Electron affinity, ionisation energy and minimum direct gap in single layers, calculated values

The table lists electron affinity, ionisation energy and minimum direct gap for 10 single layers. All values were calculated with r2SCAN in GPAW 26.7.0. The calculations use structures relaxed beforehand with PBE.

| crystal | electron affinity (eV) | ionisation energy (eV) | minimum direct gap (eV) |
|---|---|---|---|
| ScCl3 | 4.2 | 8.61 | 4.4 |
| SnO2 | 5.6 | 8.75 | 3.7 |
| As2SeS2 | 3.7 | 5.98 | 2.5 |
| SnS2 | 5.2 | 7.15 | 2.1 |
| Sc2Te2Se | 5.0 | 5.64 | 1.3 |
| CuAuO4F2 | 6.0 | 7.31 | 1.3 |
| HfPtSe4 | 4.7 | 5.81 | 1.1 |
| ZrHfSe2S2 | 5.3 | 6.14 | 1.0 |
| Ge2Sb2S5 | 4.8 | 5.65 | 0.8 |
| GaGeBiSe4 | 4.8 | 5.55 | 0.8 |

There is a tendency here. Crystals with a larger minimum direct gap usually have a higher ionisation energy. Compare As2SeS2 with CuAuO4F2. As2SeS2 has the larger minimum direct gap (2.5 eV against 1.3 eV), but its ionisation energy is lower (5.98 eV against 7.31 eV).